**Table of minimum direct gap and electron affinity, films that contain oxygen**

The table lists 14 films that contain oxygen with their minimum direct gap and electron affinity, calculated with PBEsol in SIESTA. The calculations used structures previously relaxed with LDA.

| crystal | crystal structure | film | minimum direct gap (eV) | electron affinity (eV) |
|---|---|---|---|---|
| YTaO4(010) | P2/c | 5.4 Å | 4.728 | 2.766 |
| ZrSiO4(110) | I4_1/amd | 9.3 Å | 4.470 | 3.378 |
| HfSiO4(110) | I4_1/amd | 6.9 Å | 4.359 | 3.383 |
| LaTaO4(001) | P2_1/c | 11.4 Å | 3.882 | 1.691 |
| MgSiO3(001) | Pnma | 9.5 Å | 3.599 | 3.137 |
| LaYSc2O6(010) | Cm | 5.1 Å | 3.356 | 0.827 |
| KScO2(11-20) | R-3m | 7.9 Å | 3.108 | 0.361 |
| LiNbO3(11-20) | R3c | 10.1 Å | 3.052 | 3.836 |
| Al2O3(001) | C2/m | 10.9 Å | 2.891 | 3.793 |
| TaNbO5(100) | Pmn2_1 | 7.6 Å | 2.823 | 3.985 |
| NaNbO3(11-20) | R3c | 10.8 Å | 2.551 | 3.832 |
| ScInO3(11-20) | R-3 | 10.7 Å | 2.430 | 4.030 |
| TiO2(110) | P4_2/mnm | 6.4 Å | 2.377 | 4.989 |
| Au4S3O3(100) | C2 | 12.9 Å | 0.290 | 5.578 |

Where the minimum direct gap is larger, the electron affinity is mostly smaller. An exception is ZrSiO4(110): its minimum direct gap is larger than that of KScO2(11-20) (4.470 eV against 3.108 eV), yet its electron affinity is larger (3.378 eV against 0.361 eV). A further exception is found for HfSiO4(110) and LaYSc2O6(010): HfSiO4(110) has the larger minimum direct gap (4.359 eV against 3.356 eV), yet its electron affinity is larger than that of LaYSc2O6(010) (3.383 eV against 0.827 eV). The minimum direct gap of YTaO4(010), 4.728 eV, is the largest minimum direct gap in the table. At the other end stands Au4S3O3(100) with 0.290 eV. The 3 crystals that contain silicon have a mean minimum direct gap of 4.143 eV, the others one of 2.863 eV. KScO2(11-20) (minimum direct gap 3.108 eV, electron affinity 0.361 eV) and LiNbO3(11-20) (minimum direct gap 3.052 eV, electron affinity 3.836 eV) match in the one property but not in the other.